**Copper interstitials in crystals that contain oxygen and their calculated defect formation energy and maximum gap near the Fermi level**

For 14 copper interstitials in crystals that contain oxygen, the defect formation energy and maximum gap near the Fermi level given below were obtained from PBE calculations performed with VASP.

```
crystal    crystal structure                                                                      defect  defect formation energy (eV)  max. gap near the Fermi level (eV)
ZnCdO2                 P-4m2                                           Cu interstitial, cell of 33 atoms                           1.7                               0.282
AlIn3O6                   R3                                           Cu interstitial, cell of 41 atoms                           3.5                               0.320
Bi2SeO2               I4/mmm                                           Cu interstitial, cell of 26 atoms                           1.6                               0.494
ZnO                 wurtzite                                           Cu interstitial, cell of 37 atoms                           3.3                               0.702
Ta2O5                   Cmmm  Cu interstitial, +1.5% biaxial strain in the (001) plane, cell of 43 atoms                           2.3                               1.169
ZrHfTi2O8                 P2                                           Cu interstitial, cell of 37 atoms                           2.5                               1.208
MgZnO2                    Cm                                           Cu interstitial, cell of 33 atoms                           3.6                               1.249
Sc2TaNbO8                 P2                                           Cu interstitial, cell of 25 atoms                           4.0                               1.452
Ba2HfO4               I4/mmm                                           Cu interstitial, cell of 36 atoms                           4.4                               1.452
SiGeN2O                   Cm                                           Cu interstitial, cell of 31 atoms                           3.0                               1.468
SiO2                  P3_121                                           Cu interstitial, cell of 28 atoms                           4.5                               1.515
LaScNb2O8                I-4                                           Cu interstitial, cell of 25 atoms                           4.3                               1.648
Zr3HfO8                 Pmm2                                           Cu interstitial, cell of 25 atoms                           5.2                               2.281
LaTaO4                P2_1/c                                           Cu interstitial, cell of 25 atoms                           3.5                               2.322
```

There is a tendency for the defect formation energy to increase along with the maximum gap near the Fermi level: crystals with a larger maximum gap near the Fermi level mostly have a higher defect formation energy. One departure from the trend involves the Cu interstitial in LaTaO4 and the Cu interstitial in Ba2HfO4: the Cu interstitial in LaTaO4 has the larger maximum gap near the Fermi level of the two (2.322 eV versus 1.452 eV) but the lower defect formation energy (3.5 eV versus 4.4 eV).

The maximum gap near the Fermi level ranges from 0.282 eV for the Cu interstitial in ZnCdO2 to 2.322 eV for the Cu interstitial in LaTaO4. A similar maximum gap near the Fermi level does not imply a similar defect formation energy, as the Cu interstitial in Zr3HfO8 (2.281 eV, 5.2 eV) and the Cu interstitial in LaTaO4 (2.322 eV, 3.5 eV) show. The 3 crystals that contain zinc have a mean maximum gap near the Fermi level of 0.744 eV, compared with 1.394 eV for the remainder.

All defects are neutral, and their energies refer to the exchange of atoms with the pure elements.